This table holds calculated Debye temperature, volume per atom and formation energy for 12 crystals that contain gold. The method was PBE, and the program was GPAW.

| crystal | elastic Debye temperature (K) | volume per atom (Å³) | formation energy (eV/atom) |
|---|---|---|---|
| CsRbAu2 (Heusler) | 94.65 | 39.672 | −0.31 |
| Ba2AgAuBi2 (P-6m2) | 166.39 | 34.081 | −0.75 |
| Ba2AgAuBi2 (P-3m1) | 164.68 | 34.027 | −0.74 |
| LaAu3 (P4/mmm) | 116.64 | 23.137 | −0.52 |
| LuAu (CsCl type) | 197.89 | 22.112 | −0.87 |
| Ga2Au (antifluorite) | 169.18 | 19.949 | −0.26 |
| ZnAlAu (half-Heusler) | 167.56 | 18.760 | −0.29 |
| AgAu (WC type) | 176.14 | 18.036 | −0.04 |
| AgAu (R-3m) | 172.14 | 17.970 | −0.05 |
| Ag3Au (Cu3Au type) | 194.90 | 17.848 | −0.05 |
| Nb6AuPt (Pm-3) | 342.04 | 17.645 | −0.26 |
| Cu6AuPt (Fm-3m) | 308.22 | 13.323 | −0.10 |

A larger volume per atom usually goes with a lower Debye temperature in this table. LuAu goes against this. Its volume per atom is larger than that of AgAu (R-3m) (22.112 Å³ against 17.970 Å³). Yet its Debye temperature is higher (197.89 K against 172.14 K). Of all entries, Nb6AuPt shows the highest Debye temperature, 342.04 K. At the other end is CsRbAu2, with 94.65 K.